Overview of surface energy and mean nearest-neighbour distance for films that contain silver

You'll find 11 films that contain silver listed below together with their surface energy and mean nearest-neighbour distance, each calculated with EAM using LAMMPS.

```
crystal          crystal structure    film  surface energy (J/m²)  mean nearest-neighbour distance (Å)
Cu2Ag(10-10)                 P-3m1   4.7 Å                  1.205                                 2.53
MgAg2(110)                    C2/m   8.9 Å                  0.803                                 2.84
Ni5Ag2(100)                   C2/m   5.1 Å                  1.372                                 2.50
AgW4(110)                   I4/mmm   9.1 Å                  2.104                                 2.71
AgAu3(010)                    C2/m   8.6 Å                  1.136                                 2.73
AlCu2Ag2(11-20)                R3m   5.6 Å                  1.265                                 2.60
AgAu5(110)                    C2/m   8.2 Å                  1.181                                 2.71
Al6Ag(100)                    C2/m  13.0 Å                  1.097                                 2.79
Al2NiAg(010)                  C2/m   7.1 Å                  1.274                                 2.65
Al5Ag(100)                    C2/m  21.2 Å                  0.980                                 2.84
AlAg8(100)                  I4/mmm   4.3 Å                  1.114                                 2.79
```

The surface energy ranges from 0.803 J/m² for MgAg2(110) up to 2.104 J/m² for AgW4(110). In most cases a higher surface energy goes with a smaller mean nearest-neighbour distance, although there are exceptions. There are exceptions, such as AgW4(110) compared with Cu2Ag(10-10). The surface energy is higher for AgW4(110), at 2.104 J/m² rather than 1.205 J/m², and yet the mean nearest-neighbour distance is larger, at 2.71 Å rather than 2.53 Å.